# Computed density and net spin moment per atom for crystals that contain nickel

Using VASP and SCAN+rVV10, we obtained the density and net spin moment per atom of 9 crystals that contain nickel, listed in the table that follows.

| crystal | density (g/cm³) | net moment per atom (μB) |
|---|---|---|
| FeNiPt2 (P2/m) | 15.89 | 1.157 |
| Ti2FeNiO6 (R3) | 5.04 | 0.600 |
| FeNi (P4/mmm) | 8.75 | 1.740 |
| FeCo2Ni (P2/m) | 8.96 | 1.761 |
| Hf2FeNiO6 (R3) | 8.41 | 0.600 |
| NiO (CsCl type) | 7.23 | 1.000 |
| NiO (rock salt) | 6.83 | 1.000 |
| FeNiPd2 (P2/m) | 10.30 | 1.169 |
| NiO (R-3m) | 6.94 | 0.000 |

Crystals with a higher density tend to have a larger net spin moment per atom as well, though not necessarily without exceptions. FeNiPt2 and FeNi run against this pattern. FeNiPt2 has the higher density (15.89 g/cm³ vs. 8.75 g/cm³), and still its net spin moment per atom, 1.157 μB, is smaller than the 1.740 μB found for FeNi. With a nearly equal density (6.83 g/cm³ versus 6.94 g/cm³), NiO (rock salt) and NiO (R-3m) still have a markedly different net spin moment per atom, 1.000 μB versus 0.000 μB. The 5 crystals that contain oxygen have a mean density of 6.89 g/cm³, compared with 10.98 g/cm³ for the rest. At the top end of the density values sits FeNiPt2 with 15.89 g/cm³. At the bottom end is Ti2FeNiO6 with 5.04 g/cm³.